Using PBE in the unnamed code, we calculated the defect formation energy and maximum shift of a host atom of 17 point defects in crystals that contain bismuth, and the results are listed below.

| crystal | crystal structure | defect | defect formation energy (eV) | max. shift of a host atom (Å) |
|---|---|---|---|---|
| BaBiO3 | C2/m | Bi vacancy (site 1 of 2), cell of 29 atoms | 4.2 | 0.31 |
| Y2BiO2 | I4/mmm | Y interstitial, cell of 26 atoms | 3.5 | 0.69 |
| Ca4BiPO | I4mm | P interstitial, cell of 36 atoms | 0.9 | 1.11 |
| Ti4Bi2O11 | C2/m | Ti interstitial, cell of 35 atoms | 0.0 | 2.33 |
| La4BiSb3 | Pm-3m | La vacancy (next to 6 Sb), cell of 31 atoms | 5.4 | 0.05 |
| BiFeO3 | R3c | Bi-on-Fe antisite, cell of 30 atoms | 2.1 | 0.30 |
| CuBi | NiAs type | Bi-on-Cu antisite, cell of 32 atoms | 1.5 | 0.27 |
| B3BiO6 | C2 | O vacancy (site 1 of 3), cell of 29 atoms | 5.9 | 0.37 |
| Mn6SnBi | P-6m2 | Mn vacancy (10-fold site), cell of 23 atoms | 0.5 | 0.16 |
| AlInBiAs | Pm | In-on-Al antisite (site 1 of 2), cell of 32 atoms | 0.1 | 0.16 |
| Na2AgBi3S6 | C2/m | Bi vacancy (site 1 of 2), cell of 23 atoms | 2.9 | 0.61 |
| Na6BiSb | P-6m2 | Na interstitial, cell of 25 atoms | 0.6 | 1.44 |
| Al2BiAs | P3m1 | As interstitial, cell of 37 atoms | 1.3 | 1.39 |
| CaAg4Bi2 | R-3m | Bi interstitial, cell of 29 atoms | 1.5 | 2.00 |
| Al4Bi2O9 | Pbam | Al vacancy (6-fold site), cell of 29 atoms | 11.4 | 0.67 |
| Rb2Bi3 | Fmmm | Rb vacancy (8-fold site), cell of 29 atoms | 0.7 | 0.22 |
| PtBi2 | P31m | Bi vacancy (site 1 of 3), cell of 26 atoms | 0.7 | 0.12 |

There is no obvious link between defect formation energy and maximum shift of a host atom among these crystals.